### Crystals of space group I4/mmm that contain arsenic: lattice parameter c and Drude plasma energy

We report the lattice parameter c and Drude plasma energy of 6 crystals of space group I4/mmm that contain arsenic. The values were obtained from PBEsol calculations in the unnamed code.

```
crystal,c (Å),Drude plasma energy (eV)
BaRh2As2,12.794,4.143
TaAs2,8.491,8.287
BaRu2As2,12.056,3.021
BaPd2As2,10.426,4.730
BaAg2As2,11.216,3.058
BaNi2As2,11.757,4.621
```

On the whole, the Drude plasma energy and the lattice parameter c move in opposite directions, with a higher Drude plasma energy mostly matching a smaller lattice parameter c. A departure from this pattern appears for BaRh2As2 and BaRu2As2. The Drude plasma energy is higher for BaRh2As2 (4.143 eV) than for BaRu2As2 (3.021 eV), yet the lattice parameter c is larger for BaRh2As2 (12.794 Å) than for BaRu2As2 (12.056 Å). The highest Drude plasma energy in the table belongs to TaAs2, at 8.287 eV, and the lowest Drude plasma energy to BaRu2As2, at 3.021 eV.